Calculated Fermi velocity and density of states near the Fermi level for crystals of the Cu3Au type

Using VASP and the r2SCAN method, we computed the Fermi velocity and density of states near the Fermi level for 8 crystals of the Cu3Au type, and the table gathers them in one place. These calculations start from structures that had already been relaxed, using PBEsol rather than the method applied here. One column is different in kind: the mean atomic mass is simply worked out from the formula of each crystal.

```
crystal,mean atomic mass (u),mean Fermi velocity (×10⁵ m/s),DOS within 0.2 eV of the Fermi level (states/eV per atom)
ScPd3,91.05,3.9,0.6
LuPd3,123.56,4.4,0.5
Co3Mo,68.19,3.0,0.5
YPd3,102.04,4.7,0.5
CuSn3,104.92,9.0,0.4
ZnAl3,36.58,15.2,0.3
Al3Ir,68.29,9.9,0.2
LaPd3,114.54,7.9,0.2
```

Consider ScPd3 0.6 states/eV per atom, YPd3 0.5 states/eV per atom, LaPd3 0.2 states/eV per atom. As one element is replaced by the next heavier member of its group, the density of states near the Fermi level decreases each time. Crystals with a higher density of states near the Fermi level tend to have a lower Fermi velocity. Compare ZnAl3 and LaPd3: the density of states near the Fermi level is higher for ZnAl3 (0.3 states/eV per atom, against 0.2 states/eV per atom), while the Fermi velocity is higher (15.2 ×10⁵ m/s, against 7.9 ×10⁵ m/s).